Table of volume per atom and formation energy for crystals that contain mercury

For 8 crystals that contain mercury, the volume per atom and formation energy were computed with PBE using the unnamed code, and the results are given in the table. As a quantity determined by the formula, the mean atomic mass is not among the calculated results.

```
crystal       structure  volume per atom (Å³)  mean atomic mass (u)  formation energy (eV/atom)
Hg5TeSe4          I-4m2                31.863                 144.6                      -0.197
AuHgGe8            C222                20.479                  97.9                       0.229
Ca3Cu2HgO6         P2/m                13.162                  45.3                      -1.608
HgSnPb4S6         P-3m1                25.759                 111.7                      -0.429
CsRbHgPdI6        I-4m2                44.172                 128.7                      -0.891
CdHg4TeSe4         Imm2                31.705                 135.8                      -0.268
Hg4Sn2TeSeS4       Amm2                24.806                 114.5                      -0.158
K2HgSiSe4           I-4                31.334                  77.8                      -0.765
```

Across the table, the volume per atom is usually larger where the mean atomic mass is higher. Compared with K2HgSiSe4, Hg4Sn2TeSeS4 has a higher mean atomic mass (114.5 u versus 77.8 u) but a smaller volume per atom (24.806 Å³ versus 31.334 Å³), contrary to the general pattern. At 44.172 Å³, CsRbHgPdI6 has the largest volume per atom in the table, and Ca3Cu2HgO6, at 13.162 Å³, has the smallest.

Measured volumes are usually a little smaller than those from PBE, so its densities are slightly too low. Such calculations leave open whether all the crystals listed can be made, and some exist only as theoretical structures.